The values of distance to the site's neighbours and change in volume per atom in this table are calculated, not measured. They come from CHGNet 0.3.0 runs in the chgnet package for 10 mercury-doped crystals.

| crystal | crystal structure | defect | mean distance to neighbours (Å) | change in volume (%) |
|---|---|---|---|---|
| InGaZnO4 | R3m | Hg-doped, cell of 28 atoms | 2.1948 | 3.8 |
| Li3Al2GaO6 | C2/m | Hg-doped, cell of 36 atoms | 2.2222 | 5.5 |
| Al3In5N8 | P3m1 | Hg-doped, cell of 48 atoms | 2.2282 | 0.2 |
| LiVNiO4 | Cmcm | Hg-doped, cell of 28 atoms | 2.3271 | 4.6 |
| CuAuO | Cmme | Hg-doped, cell of 24 atoms | 2.3562 | 4.0 |
| Al3GaP4 | P-43m | Hg-doped, cell of 32 atoms | 2.5634 | 1.4 |
| AlGa4As5 | R3m | Hg-doped, cell of 30 atoms | 2.6541 | 2.1 |
| Al3Ga4As7 | R3m | Hg-doped, cell of 42 atoms | 2.6631 | 1.3 |
| GaIn3As4 | R3m | Hg-doped, cell of 32 atoms | 2.6824 | 0.0 |
| Mg3Cd5Te8 | Amm2 | Hg-doped, cell of 32 atoms | 2.9049 | 0.1 |

Where the change in volume per atom is larger, the distance to the site's neighbours is mostly smaller. Compare Hg-doped AlGa4As5 with Hg-doped Al3In5N8. The change in volume per atom of Hg-doped AlGa4As5 is larger, at 2.1 % versus 0.2 %. Its distance to the site's neighbours, at 2.6541 Å versus 2.2282 Å, is larger all the same.